# Computed values for crystals of space group Cm that contain sulfur: density, formation energy and volume per atom

For 17 crystals of space group Cm that contain sulfur I ran SevenNet-l3i5 calculations in SevenNet. The table shows the resulting density, formation energy and volume per atom. The mean atomic mass isn't a calculated result. It follows directly from the formula.

| crystal | density (g/cm³) | mean atomic mass (u) | formation energy (eV/atom) | volume per atom (Å³) |
|---|---|---|---|---|
| Mg3HgTeS3 | 3.9 | 62.16 | -0.97 | 26.483 |
| Mg3Cd3Se2S4 | 4.7 | 58.03 | -0.90 | 20.480 |
| La4SeS3O4 | 5.5 | 66.23 | -2.65 | 19.986 |
| Mg2Zn2Cd2SO5 | 4.7 | 43.02 | -1.47 | 15.075 |
| Zn2TeS | 4.8 | 72.60 | -0.57 | 24.866 |
| HfSnSO3 | 7.0 | 62.88 | -2.02 | 14.819 |
| Cu2SnS3 | 4.6 | 57.00 | -0.29 | 20.648 |
| Cd6Te3Se2S | 5.3 | 103.94 | -0.53 | 32.361 |
| Cd4Se3S | 5.1 | 89.83 | -0.63 | 29.004 |
| Hg4TeSeS2 | 7.4 | 134.13 | -0.14 | 30.279 |
| Ca2Ir2SO5 | 7.6 | 57.67 | -1.44 | 12.656 |
| Mg3ZnS4 | 2.5 | 33.32 | -1.26 | 22.415 |
| Zn4Te2SeS | 5.1 | 78.47 | -0.59 | 25.549 |
| Na4SiGeS6 | 2.1 | 32.09 | -0.93 | 25.196 |
| BaAg2GeSeS3 | 4.9 | 75.11 | -0.77 | 25.348 |
| Mg4TeSeS2 | 2.9 | 45.99 | -1.21 | 26.583 |
| Cd3TeSeS | 5.2 | 95.98 | -0.56 | 30.573 |

Cd6Te3Se2S has the largest volume per atom in the table at 32.361 Å³, and Ca2Ir2SO5 has the smallest volume per atom at 12.656 Å³. The formation energy and the volume per atom follow each other fairly well: a higher formation energy mostly means a larger volume per atom, with some exceptions. It doesn't hold for every pair. For Cu2SnS3 I get a formation energy of -0.29 eV/atom and a volume per atom of 20.648 Å³, for Mg4TeSeS2 a formation energy of -1.21 eV/atom and a volume per atom of 26.583 Å³, so Cu2SnS3 has the higher formation energy but its volume per atom is smaller. Another exception is Zn2TeS: its formation energy is higher than that of Mg3HgTeS3 (-0.57 eV/atom against -0.97 eV/atom), yet its volume per atom is smaller (24.866 Å³ against 26.483 Å³). The mean volume per atom is 15.634 Å³ among the 4 crystals that contain oxygen, against 26.137 Å³ among those that don't.